Table of formation energy and density for crystals of space group Ima2

For 17 crystals of space group Ima2 I calculated the formation energy and density with PET-MAD-S 1.6, using UPET, and collected the results below.

| crystal | formation energy (eV/atom) | density (g/cm³) |
|---|---|---|
| ZrRuSi | -1.011 | 7.723 |
| ZrSnN2 | -0.832 | 5.728 |
| ZrZnN2 | -0.711 | 4.299 |
| ZnSiN2 | -0.580 | 4.305 |
| GaAlAs2 | -0.529 | 4.475 |
| AlInAs2 | -0.479 | 4.740 |
| GaInP2 | -0.415 | 4.465 |
| PbSeS | -0.403 | 6.860 |
| TaWSi | -0.386 | 14.363 |
| AlIn3SbAsP2 | -0.359 | 4.812 |
| Ga2SbAs | -0.313 | 5.406 |
| Ga2SbP | -0.297 | 4.973 |
| AlIn3P2N2 | -0.293 | 5.067 |
| AlGa2InSb4 | -0.228 | 5.219 |
| GaSbP2 | -0.093 | 4.673 |
| W5Si2Ge | -0.042 | 15.027 |
| ZnSnN2 | 0.302 | 5.214 |

Formation energy and density show no clear connection in this set of crystals. The 4 crystals that contain silicon have a mean density of 10.354 g/cm³, the others one of 5.072 g/cm³.

Keep in mind that some of these crystals exist only on paper. Calculations of this kind don't show which ones can be made.